Calculations with LDA in GPAW give the minimum direct gaps of the 12 crystals that contain thallium listed below. The structures used here come from an earlier relaxation with PBE. Mean atomic masses are given by the formula of each crystal and are not results of the calculations.

```
crystal             mean atomic mass (u)  minimum direct gap (eV)
Tl3BiF6 (Fm-3m)                       94                      2.5
TiZnTl2S4 (C2/m)                      81                      0.4
AlTlSiO4 (P6_3)                       46                      4.1
AlGa2TlP4 (Pm)                        62                      0.6
Cs2TlBiI6 (Fm-3m)                    144                      1.3
TaTlO4 (Cmc2_1)                       75                      1.0
Cs2TlBiBr6 (Fm-3m)                   116                      1.6
ZrTlCuS3 (Cmcm)                       76                      0.6
Cs2TlBiCl6 (Fm-3m)                    89                      2.0
LiInTl2Cl6 (P-3m1)                    74                      3.3
Cs2TlBiF6 (Fm-3m)                     79                      2.9
AlTlO2 (Fd-3m)                        66                      2.3
```

Sorting by minimum direct gap leaves the mean atomic mass without a recognisable pattern. Changing one element down its group gives the series Cs2TlBiF6 2.9 eV, Cs2TlBiCl6 2.0 eV, Cs2TlBiBr6 1.6 eV, Cs2TlBiI6 1.3 eV, in which the minimum direct gap falls at each step. The largest minimum direct gap belongs to AlTlSiO4 (4.1 eV), the smallest minimum direct gap to TiZnTl2S4 (0.4 eV).